Below are the mean nearest-neighbour distance and surface energy of 11 films that contain gallium. All values were calculated with PET-OMat-S, using UPET 0.3.1.

| crystal | crystal structure | film | mean nearest-neighbour distance (Å) | surface energy (J/m²) |
|---|---|---|---|---|
| GaSn2Pb2(100) | P2/c | 12.2 Å | 2.9325 | 0.31 |
| GaIn2Sb3(100) | Imm2 | 9.0 Å | 2.7536 | 0.37 |
| Al3Ga2Sb2As3(11-20) | R3m | 6.2 Å | 2.5375 | 0.55 |
| Li3GaIn(11-20) | R3m | 11.5 Å | 2.7364 | 0.64 |
| AlGa2P3(010) | Imm2 | 11.7 Å | 2.3601 | 0.74 |
| ScGaAu(11-20) | P6_3mc | 4.4 Å | 2.7979 | 1.21 |
| Al4GaP5(100) | I-4 | 17.3 Å | 2.3511 | 1.44 |
| Ga3Fe(001) | P4_2/mnm | 16.5 Å | 2.4015 | 1.51 |
| VGaC2(11-20) | R3m | 8.2 Å | 1.8886 | 1.68 |
| GaN(110) | zinc blende | 20.7 Å | 1.9487 | 1.76 |
| ScAl2Ga3N6(10-10) | P31m | 4.9 Å | 1.8662 | 1.94 |

- A larger mean nearest-neighbour distance generally goes with a lower surface energy.
- Compare ScGaAu(11-20) with Al3Ga2Sb2As3(11-20): the mean nearest-neighbour distance is 2.7979 Å and 2.5375 Å, so ScGaAu(11-20) has the larger mean nearest-neighbour distance. The surface energy of ScGaAu(11-20) (1.21 J/m²) is nevertheless higher than that of Al3Ga2Sb2As3(11-20) (0.55 J/m²).
- In the table, GaSn2Pb2(100) has the largest mean nearest-neighbour distance, at 2.9325 Å, and ScAl2Ga3N6(10-10) has the smallest mean nearest-neighbour distance, at 1.8662 Å.